### Calculated density, volume per atom and band gap for crystals of space group P-4m2

For 18 crystals of space group P-4m2, density, volume per atom and band gap were calculated with WC using SIESTA 5.4.2 and are tabulated below. The mean atomic mass is not calculated but follows from the formula.

| crystal | density (g/cm³) | mean atomic mass (u) | volume per atom (Å³) | band gap (eV) |
|---|---|---|---|---|
| MgHgTe2 | 5.8 | 120 | 34.348 | 0.754 |
| In4Sb3As | 5.6 | 112 | 33.344 | 0.000 |
| MgPbS2 | 4.3 | 74 | 28.865 | 0.953 |
| MgCdSe2 | 4.4 | 74 | 27.514 | 1.512 |
| Cd2SeS | 5.3 | 84 | 26.091 | 0.820 |
| MgZnSe2 | 4.1 | 62 | 24.963 | 1.817 |
| Al2SbP | 3.5 | 52 | 24.792 | 0.553 |
| Zn2TeS | 5.0 | 73 | 23.916 | 0.989 |
| ZrHfSe4 | 6.9 | 98 | 23.424 | 0.260 |
| SiGe3 | 4.5 | 61 | 22.571 | 0.186 |
| Si3Ge | 3.1 | 39 | 21.036 | 0.272 |
| Ni2AsBr | 6.3 | 68 | 17.802 | 0.000 |
| NiPdPt2Si2 | 11.5 | 102 | 14.665 | 0.000 |
| Li2MnCoP2 | 4.0 | 32 | 13.267 | 0.000 |
| SiSnC2 | 5.4 | 43 | 13.131 | 1.036 |
| Li2FeCoP2 | 4.1 | 32 | 12.940 | 0.000 |
| ZrHfO4 | 8.4 | 56 | 11.024 | 4.143 |
| B2AsN | 4.8 | 28 | 9.567 | 0.000 |

A larger volume per atom tends to go with a higher mean atomic mass, with some exceptions. MgZnSe2 is an exception: its volume per atom is larger than that of NiPdPt2Si2 (24.963 Å³ against 14.665 Å³), yet its mean atomic mass is lower (62 u against 102 u).